# Screening crystals of space group P2_1/m by effective hole mass, minimum direct gap and effective electron mass

The table below lists the effective hole mass, minimum direct gap and effective electron mass of 10 crystals of space group P2_1/m, calculated with rev-vdW-DF2 in Quantum ESPRESSO 7.5. The mean atomic mass depends only on the formula, so it is not a result of the calculations.

```
crystal,hole mass (mₑ),mean atomic mass (u),minimum direct gap (eV),electron mass (mₑ)
WMoO6,1.74,47.0,2.0,0.507
SrSnO2,3.33,59.6,1.9,0.947
Ge2SeS,0.48,64.1,1.1,0.258
PbSeO3,2.01,66.8,2.9,0.497
HfS3,0.66,68.7,1.2,0.642
Ge4TeSe3,0.39,81.9,0.5,0.269
Ge4Te2SeS,0.14,82.1,0.5,0.176
GeSnTeSe,0.34,99.5,0.5,0.193
Tl4O3,0.65,123.6,0.9,0.269
GeBiSbTe4,0.07,130.5,0.4,0.116
```

At the two ends of the effective electron mass range stand SrSnO2, at the top with 0.947 mₑ, and GeBiSbTe4, at the bottom with 0.116 mₑ. In this set, a larger effective hole mass generally comes with a larger effective electron mass, although the relation is not strict. Compare PbSeO3 and HfS3. The effective hole mass of PbSeO3 (2.01 mₑ) is larger than that of HfS3 (0.66 mₑ), but the effective electron mass of PbSeO3 (0.497 mₑ) is smaller than that of HfS3 (0.642 mₑ).